# Table of formation energy, density and mean nearest-neighbour distance for crystals of three elements

This table holds the formation energy, density and mean nearest-neighbour distance that I calculated for 6 crystals of three elements. The calculations were done with r2SCAN in VASP.

| crystal | formation energy (eV/atom) | density (g/cm³) | mean nearest-neighbour distance (Å) |
|---|---|---|---|
| Mg2SiO4 (Pbam) | −2.9616 | 3.811 | 1.862 |
| CsPbF3 (cubic perovskite) | −2.7224 | 5.957 | 2.600 |
| Sc3In2N5 (Immm) | −1.2816 | 6.032 | 2.262 |
| GeSn2C (Cm) | 0.5447 | 6.161 | 2.318 |
| ZnCuO2 (P4/nmm) | −1.0802 | 6.976 | 2.046 |
| Fe3Ni4Ir2 (Fmm2) | −0.0403 | 12.061 | 2.497 |

Crystals with a higher density mostly have a higher formation energy as well. ZnCuO2 and GeSn2C are an exception. ZnCuO2 has the higher density (6.976 g/cm³ against 6.161 g/cm³). Yet its formation energy is lower, at −1.0802 eV/atom against 0.5447 eV/atom. I obtain almost equal densities for CsPbF3 and Sc3In2N5, 5.957 g/cm³ and 6.032 g/cm³, yet a formation energy of −2.7224 eV/atom for CsPbF3 and −1.2816 eV/atom for Sc3In2N5.